**Comparing crystals of space group Amm2 by densities of states near the Fermi level**

In this example, VASP and r2SCAN+rVV10 were used to calculate the densities of states near the Fermi level for 7 crystals of space group Amm2, and the results are collected in the table below. The structures used here were relaxed beforehand with a different method, LDA. Only the mean atomic mass is not calculated here. It is simply derived from the formula of each crystal.

| crystal | DOS within 0.2 eV of the Fermi level (states/eV per atom) | mean atomic mass (u) |
|---|---|---|
| TiWO5 | 0.07 | 45 |
| Fe3CoNiPd | 0.74 | 65 |
| TiTa2CN2 | 0.41 | 75 |
| Ta2VCN2 | 0.18 | 75 |
| Ta2NbCN2 | 0.21 | 82 |
| Ta2MoCN2 | 0.16 | 83 |
| Ta2WCN2 | 0.12 | 98 |

Among these crystals, Fe3CoNiPd has the highest density of states near the Fermi level (0.74 states/eV per atom). The lowest value, 0.07 states/eV per atom, is found for TiWO5. Comparing mean atomic mass and density of states near the Fermi level in this table, no clear relation between the two appears.